The following data cover 7 crystals of space group P-62m that contain silicon. Their densities of states near the Fermi level were calculated with PBE, using SIESTA 5.4.2. The geometries were taken from an earlier relaxation with PBEsol. The column of mean atomic mass follows directly from each formula rather than from the calculations.

| crystal | DOS within 0.2 eV of the Fermi level (states/eV per atom) | mean atomic mass (u) |
|---|---|---|
| Pt6Si2Ge | 0.207 | 144.4 |
| Pt2Si | 0.218 | 139.4 |
| Pd6Si2Ge | 0.195 | 85.3 |
| Pd2Si | 0.222 | 80.3 |
| PdRuSi | 0.969 | 78.5 |
| Ru2Si | 0.748 | 76.7 |
| Ni6Si2Ge | 0.375 | 53.4 |

There is a general tendency for a higher mean atomic mass to be accompanied by a lower density of states near the Fermi level. Compare PdRuSi with Ni6Si2Ge: the mean atomic mass is 78.5 u for PdRuSi and 53.4 u for Ni6Si2Ge, so higher for PdRuSi, whereas the density of states near the Fermi level of PdRuSi, 0.969 states/eV per atom, is higher than that of Ni6Si2Ge, 0.375 states/eV per atom. Averaged over the 3 crystals that contain germanium, the density of states near the Fermi level is 0.259 states/eV per atom. For the others the mean is 0.539 states/eV per atom.